## Minimum direct gap, effective electron mass and effective hole mass of crystals of space group P3m1 that contain nitrogen

9 crystals of space group P3m1 that contain nitrogen. Columns: minimum direct gap, effective electron mass and effective hole mass. Values calculated with r2SCAN, run in VASP. Geometry from a prior relaxation with PBEsol. The mean atomic mass column comes from the formula, not from the calculations.

```
crystal   minimum direct gap (eV)  electron mass (mₑ)  hole mass (mₑ)  mean atomic mass (u)
B2PN                         1.08                 0.4           0.301                    17
AlInBN3                      1.29                 0.3           0.634                    32
Al5GaN6                      4.00                 0.3           0.762                    24
ScAlInN3                     1.70                 0.3           0.632                    38
Al5InN6                      1.87                 0.4           0.809                    28
ZnSiN2                       1.13                 0.3           0.728                    30
AlBN2                        5.53                 0.5           0.811                    16
YAlInN3                      2.46                 0.5           0.735                    45
Y2AsN                        1.72                 0.3           1.369                    67
```

- In most rows a larger minimum direct gap goes with a larger effective hole mass.
- Exception: Al5GaN6 has the larger minimum direct gap (4.00 eV vs 1.72 eV for Y2AsN), but its effective hole mass is smaller (0.762 mₑ vs 1.369 mₑ).
- Similar minimum direct gap, different effective hole mass: ScAlInN3 (1.70 eV, 0.632 mₑ) and Y2AsN (1.72 eV, 1.369 mₑ).
- Y2AsN has the largest effective hole mass in the table, 1.369 mₑ. B2PN has the smallest, 0.301 mₑ.
- Averaged over the 3 crystals that contain boron, the effective hole mass is 0.582 mₑ. Over the rest it is 0.839 mₑ.